Computed maximum shift of a host atom and outward shift of the neighbours of oxygen vacancies

The table below lists maximum shift of a host atom and outward shift of the neighbours for 18 oxygen vacancies, all calculated with PBEsol in VASP.

| crystal | crystal structure | defect | max. shift of a host atom (Å) | mean outward shift of neighbours (Å) |
|---|---|---|---|---|
| MgAlGaO4 | R3m | O vacancy (next to 3 Ga), cell of 27 atoms | 0.168 | -0.17 |
| NaTaGeO5 | C2/c | O vacancy (next to 1 Ge and 1 Ta), cell of 31 atoms | 0.387 | -0.13 |
| ZrHfO4 | P2_1/m | O vacancy (site 4 of 4), cell of 23 atoms | 0.176 | -0.09 |
| PtO2 | Pnnm | O vacancy, cell of 23 atoms | 0.092 | -0.09 |
| ZnCdSiO4 | I2_12_12_1 | O vacancy (site 1 of 2), cell of 27 atoms | 0.603 | -0.08 |
| ZrHf2NbO8 | Amm2 | O vacancy (site 5 of 6), cell of 23 atoms | 0.384 | -0.05 |
| Ge3PbO8 | Immm | O vacancy (site 1 of 3), cell of 23 atoms | 0.861 | -0.04 |
| Mg5ZnO6 | Cmmm | O vacancy (site 4 of 4), cell of 23 atoms | 0.262 | -0.03 |
| HfSiGe2O8 | Cmmm | O vacancy (next to 2 Ge and 1 Si), cell of 23 atoms | 0.250 | -0.01 |
| Hf3TiO8 | P-43m | O vacancy (3-fold site), cell of 23 atoms | 0.115 | -0.01 |
| Na3BiO4 | P2/c | O vacancy (4-fold site), cell of 31 atoms | 0.224 | 0.04 |
| Ta2O5 | Cmmm | O vacancy (site 1 of 3), −1% biaxial strain in the (001) plane, cell of 27 atoms | 0.253 | 0.06 |
| KBa2Nb3O9 | P-3m1 | O vacancy (site 1 of 2), cell of 29 atoms | 0.078 | 0.07 |
| Ba2TiMnO6 | Fm-3m | O vacancy, cell of 29 atoms | 0.167 | 0.11 |
| Hf2NbVO8 | Cmm2 | O vacancy (site 4 of 4), cell of 23 atoms | 0.220 | 0.12 |
| LiInO | P4/mmm | O vacancy, cell of 23 atoms | 0.199 | 0.16 |
| ZnCdW2O8 | P2 | O vacancy (site 4 of 4), cell of 23 atoms | 0.913 | 0.19 |
| Ba2TiSnO6 | Amm2 | O vacancy (next to 1 Ti), cell of 29 atoms | 0.322 | 0.32 |

Sorting the table by outward shift of the neighbours does not bring the maximum shift of a host atom into any clear order. Taking the 3 crystals that contain barium on their own gives a mean outward shift of the neighbours of 0.17 Å, against -0.01 Å for the others.